### Mean nearest-neighbour distance, density of states near the Fermi level and surface energy of films that contain zirconium

The table gives calculated mean nearest-neighbour distance, density of states near the Fermi level and surface energy for 8 films that contain zirconium. The calculations were done in VASP 6.6.1 at the PBE level.

```
crystal,crystal structure,film,mean nearest-neighbour distance (Å),DOS within 0.2 eV of the Fermi level (states/eV per atom),surface energy (J/m²)
ZrN(110),rock salt,16.3 Å,2.2470,0.411,2.5
ZrTiN2(100),Pmmn,9.3 Å,2.0900,0.444,2.3
Zr2AlN(10-10),P6_3/mmc,11.3 Å,2.3961,0.663,2.2
ZrHfN(010),Cmmm,15.4 Å,2.2331,0.652,2.1
Zr2Ni(101),I4/mcm,10.2 Å,2.6414,1.196,1.7
Zr2Zn(101),I4/mmm,9.5 Å,2.9178,1.123,1.7
ZrNbZn2(010),Amm2,7.9 Å,2.6407,1.171,1.6
ZrWTe8(100),P422,13.2 Å,2.8679,0.578,0.1
```

In general, the surface energy goes down as the mean nearest-neighbour distance goes up, although not in every case. This does not hold for Zr2Zn(101) and ZrNbZn2(010), though: the mean nearest-neighbour distance of Zr2Zn(101) is larger (2.9178 Å compared with 2.6407 Å), yet its surface energy is higher than that of ZrNbZn2(010) (1.7 J/m² compared with 1.6 J/m²). Zr2Zn(101) comes out with the largest mean nearest-neighbour distance in the table, 2.9178 Å, while ZrTiN2(100) has the smallest, 2.0900 Å.